# Crystals of space group F-43m that contain oxygen: lattice parameter a and formation energy

For 10 crystals of space group F-43m that contain oxygen, lattice parameter a and formation energy were computed at the HSE06 level using VASP and are summarized in the table.

| crystal | a (Å) | formation energy (eV/atom) |
|---|---|---|
| Ag4WMoO8 | 9.41 | -1.2420 |
| SiPb6O8 | 10.68 | -1.4863 |
| SiGe6O8 | 9.90 | -1.4910 |
| SiPbO4 | 8.29 | -1.5968 |
| Li6PIO5 | 8.40 | -2.2171 |
| Li6PBrO5 | 8.27 | -2.2866 |
| SiGeO4 | 7.65 | -2.3110 |
| Li6PClO5 | 8.21 | -2.3137 |
| TiSiO4 | 7.87 | -3.0867 |
| HfSiO4 | 8.18 | -3.2431 |

SiPb6O8 has the largest lattice parameter a in the table (10.68 Å), and SiGeO4 has the smallest lattice parameter a (7.65 Å). Crystals with a larger lattice parameter a tend to have a higher formation energy. HfSiO4 deviates from this trend: its lattice parameter a (8.18 Å) exceeds that of SiGeO4 (7.65 Å), yet its formation energy (-3.2431 eV/atom) is lower than that of SiGeO4 (-2.3110 eV/atom).